For 8 crystals of space group P4/nmm that contain sulfur, the table gives lattice parameter a and band gap. Everything in it was computed with rev-vdW-DF2 in VASP. Mean atomic mass is just worked out from the formula, so it isn't a computed result like the other columns.

```
crystal   a (Å)  band gap (eV)  mean atomic mass (u)
FeCuSO   3.8348           0.00                  41.9
FeS      3.5711           0.00                  44.0
Fe3Se2S  3.6254           0.00                  59.6
Co3Se2S  3.6049           0.00                  61.1
Cu3Se2S  3.7318           0.00                  63.4
Zn3Se2S  4.0740           1.57                  64.4
Bi2S2O   3.9687           0.91                  99.6
Pb2SeS   4.2867           0.33                 131.4
```

As a rule, a larger band gap goes along with a larger lattice parameter a in this table, though it doesn't hold for every pair. Zn3Se2S doesn't fit that tendency. Its band gap is larger than that of Pb2SeS (1.57 eV against 0.33 eV), yet its lattice parameter a is smaller (4.0740 Å against 4.2867 Å). Split the table by whether the crystals contain iron: the 3 that do average 3.6771 Å in lattice parameter a, the others 3.9332 Å.